**A look at band gap and formation energy in crystals that contain oxygen**

Calculations with PBE in VASP give the band gap and formation energy of 10 crystals that contain oxygen, collected in the table below. Of all the numbers in the table, only the mean atomic mass is fixed by the formula instead of calculated.

| crystal | structure | band gap (eV) | formation energy (eV/atom) | mean atomic mass (u) |
|---|---|---|---|---|
| Y2ScTiO6 | I4/m | 0.000 | −3.2184 | 36.66 |
| Na5Pb2O6 | P-31m | 0.000 | −1.1126 | 48.10 |
| NaInO | P4_222 | 0.000 | −0.7638 | 51.27 |
| Pb4Bi2O9 | P-3m1 | 0.000 | −0.9071 | 92.72 |
| Cr3MoO8 | Pm | 0.000 | −1.8956 | 31.66 |
| Cd2SiSnO6 | R3 | 0.723 | −1.5953 | 46.76 |
| Zr3WO8 | P1 | 0.000 | −2.9301 | 48.79 |
| InAuO | Cmme | 0.000 | −0.3225 | 109.26 |
| Zn2SeO | P3m1 | 0.000 | −0.8642 | 56.43 |
| Ti2O3 | R-3c | 0.000 | −2.9112 | 28.75 |

Where the formation energy is higher, the mean atomic mass is mostly higher too. The tendency has exceptions, among them NaInO and Pb4Bi2O9. Although the formation energy of NaInO is higher, at −0.7638 eV/atom against −0.9071 eV/atom, its mean atomic mass is lower: 51.27 u against 92.72 u. Also at odds with the tendency are Cr3MoO8 and Zr3WO8. Of the two, Cr3MoO8 has the higher formation energy, at −1.8956 eV/atom against −2.9301 eV/atom for Zr3WO8, and yet its mean atomic mass of 31.66 u is lower than the 48.79 u of Zr3WO8. InAuO tops the list for formation energy with −0.3225 eV/atom, while Y2ScTiO6 comes last with −3.2184 eV/atom.